Crystals that contain hafnium: calculated volume per atom and density

The table lists the volume per atom and density of 13 crystals that contain hafnium, which we calculate with PET-OMat-S in UPET 0.3.1. The column of mean atomic masses needs no calculation, since the formula fixes it.

| crystal | structure | mean atomic mass (u) | volume per atom (Å³) | density (g/cm³) |
|---|---|---|---|---|
| Hf3Bi | P6_3/mmc | 186.1 | 22.817 | 13.5 |
| HfWMoN3 | Imm2 | 83.4 | 11.348 | 12.2 |
| Hf5NbC3 | P31m | 113.5 | 16.144 | 11.7 |
| HfMo2N3 | P6_3/mmc | 68.7 | 10.677 | 10.7 |
| HfSn2 | P6_222 | 138.6 | 22.818 | 10.1 |
| HfTiB2 | P2_1/m | 62.0 | 11.880 | 8.7 |
| HfNbSi2Ge2 | C2 | 78.8 | 16.297 | 8.0 |
| HfO2 | I4/m | 70.2 | 14.586 | 8.0 |
| HfVCoSi2 | I-4m2 | 68.9 | 14.485 | 7.9 |
| HfSiO4 | P4/mmm | 45.1 | 9.579 | 7.8 |
| LiHf | WC type | 92.7 | 20.783 | 7.4 |
| LiHfTiBiO6 | F-43m | 53.8 | 12.682 | 7.0 |
| HfTi3P3C | R3m | 53.4 | 14.711 | 6.0 |

The volume per atom tends to rise with the mean atomic mass: where the mean atomic mass is higher, the volume per atom is mostly larger too. The tendency does not hold for HfWMoN3 and HfTi3P3C. Although HfWMoN3 has the higher mean atomic mass of the two, 83.4 u against 53.4 u, its volume per atom of 11.348 Å³ is smaller than the 14.711 Å³ of HfTi3P3C. The mean volume per atom comes to 12.282 Å³ for the 3 crystals that contain oxygen and to 16.196 Å³ for the others. HfSn2 has the largest volume per atom in the table, 22.818 Å³, and HfSiO4 has the smallest volume per atom, 9.579 Å³. Calculations like these cannot tell whether every listed crystal can be made, and some exist only on paper.